Comparing point defects in crystals that contain germanium by change in volume per atom and distance to the site's neighbours

This page gives calculated change in volume per atom and distance to the site's neighbours for 10 point defects in crystals that contain germanium. The calculations were done in UPET at the PET-OMat-S level.

| crystal | crystal structure | defect | change in volume (%) | mean distance to neighbours (Å) |
|---|---|---|---|---|
| CaGe2 | P6_3mc | In-doped, cell of 24 atoms | 1.9 | 2.68 |
| Si3Ge2C | Cm | 8.33% As | 0.1 | 2.41 |
| Zr4Co7Ge6 | Im-3m | Ti-doped, cell of 34 atoms | -1.0 | 2.76 |
| Si2Ge3Sn | I-4m2 | 25% Ga, +1% biaxial strain in the (001) plane | 1.0 | 2.48 |
| GeSnSb2 | R3m | 25% Se | -2.4 | 2.78 |
| Si4Ge7Sn | Cm | 12.5% P | 0.1 | 2.45 |
| Si5Ge3 | Pm | 20% As | 3.1 | 2.50 |
| Ge2SnTe2Se | Cm | P-doped, cell of 24 atoms | -3.4 | 2.87 |
| Sc5Ge3 | P6_3/mcm | Sn-doped, cell of 32 atoms | 1.4 | 3.06 |
| Li6MoGeO8 | P2 | 12.5% F | 1.3 | 2.14 |

Of all crystals in the table, Sn-doped Sc5Ge3 has the largest distance to the site's neighbours (3.06 Å) and Li6MoGeO8 with 12.5% F the smallest distance to the site's neighbours (2.14 Å). In this table the change in volume per atom and the distance to the site's neighbours do not seem to be related in any clear way. Averaged over the 4 crystals that contain silicon, the distance to the site's neighbours is 2.46 Å. For the rest it is 2.71 Å.